**Density and mean nearest-neighbour distance of crystals of space group Pmmm that contain sulfur**

For 9 crystals of space group Pmmm that contain sulfur, we calculated the density and mean nearest-neighbour distance with MACE-MPA-0 in MACE, and the results are gathered in the table below.

| crystal | density (g/cm³) | mean nearest-neighbour distance (Å) |
|---|---|---|
| Cd3Pb3Te5S | 7.205 | 3.0779 |
| Pb4Se3S | 7.721 | 3.0709 |
| Pb8Se5S3 | 7.645 | 3.0542 |
| Sn4Se3S | 5.702 | 2.9831 |
| Cd3Ge3Te5S | 6.312 | 2.9416 |
| Ge3SnS4 | 4.490 | 2.7369 |
| Na3InS2 | 2.351 | 2.7070 |
| CaMgSO | 2.543 | 2.2972 |
| MgCuSO | 3.849 | 2.1628 |

There is a general tendency for the mean nearest-neighbour distance to be larger in crystals whose density is higher. Not every pair follows this. Although MgCuSO has a higher density than Na3InS2 (3.849 g/cm³ against 2.351 g/cm³), its mean nearest-neighbour distance is smaller (2.1628 Å against 2.7070 Å).